The table below lists the change in volume per atom and distance to the site's neighbours of 6 point defects in crystals that contain copper. I calculated all values with PET-OMAD-S in UPET.

```
crystal,crystal structure,defect,change in volume (%),mean distance to neighbours (Å)
Cu3Ag3Sn2,Pmm2,"16.7% Cd, −0.75% biaxial strain in the (100) plane",1.2,2.8820
Cu3SbSe4,I-42m,8.33% Pb,4.4,2.8452
Cu2Sb,P4/nmm,25% Pb,1.3,2.7955
CuAgSn,I4/mmm,10% Zn,-1.5,2.7041
AlCu3,Pmmn,12.5% Zn,-0.2,2.5667
Cu3SbS4,I-42m,6.25% N,-3.1,1.9618
```

The change in volume per atom is largest for Cu3SbSe4 with 8.33% Pb, with 4.4 %, and smallest for Cu3SbS4 with 6.25% N, with −3.1 %. In most cases, the crystal with the larger change in volume per atom also has the larger distance to the site's neighbours. I note an exception in Cu3SbSe4 with 8.33% Pb and Cu3Ag3Sn2 with 16.7% Cd: Cu3SbSe4 with 8.33% Pb has the larger change in volume per atom (4.4 %, against 1.2 % for Cu3Ag3Sn2 with 16.7% Cd), while its distance to the site's neighbours of 2.8452 Å is smaller than the 2.8820 Å of Cu3Ag3Sn2 with 16.7% Cd.